Below are the gap between filled and empty levels and defect formation energy of 8 point defects in crystals that contain nitrogen, each obtained from an LDA calculation in Quantum ESPRESSO.

| crystal | crystal structure | defect | gap between filled and empty levels (eV) | defect formation energy (eV) |
|---|---|---|---|---|
| ZrGe5N8 | R-3m | Zr-on-Ge antisite (4-fold site), cell of 28 atoms | 1.56 | −2.91 |
| ZrSi5N8 | I-4 | Zr-on-Si antisite (site 1 of 2), cell of 28 atoms | 2.35 | −0.33 |
| Y2ScAlN4 | R-3m | Y-on-Sc antisite, cell of 32 atoms | 0.11 | 0.82 |
| Al5GaN6 | Cm | Ga-on-Al antisite (site 2 of 5), cell of 36 atoms | 3.78 | 1.89 |
| TaNb3N4 | Pmm2 | N interstitial, cell of 33 atoms | 0.00 | 3.96 |
| Ga7InN8 | P3m1 | N vacancy (site 7 of 8), cell of 47 atoms | 0.00 | 4.17 |
| ScAlInN3 | P3m1 | In vacancy, cell of 23 atoms | 0.00 | 4.62 |
| Si2GeN4 | R3m | N vacancy (site 3 of 4), cell of 27 atoms | 0.00 | 5.74 |

Where the gap between filled and empty levels is larger, the defect formation energy is usually lower. The Ga-on-Al antisite in Al5GaN6 runs against this: its gap between filled and empty levels is larger than that of the Zr-on-Ge antisite in ZrGe5N8 (3.78 eV against 1.56 eV), yet its defect formation energy is higher (1.89 eV against −2.91 eV).

Defects are neutral. Energies refer to atoms exchanged with the pure elements.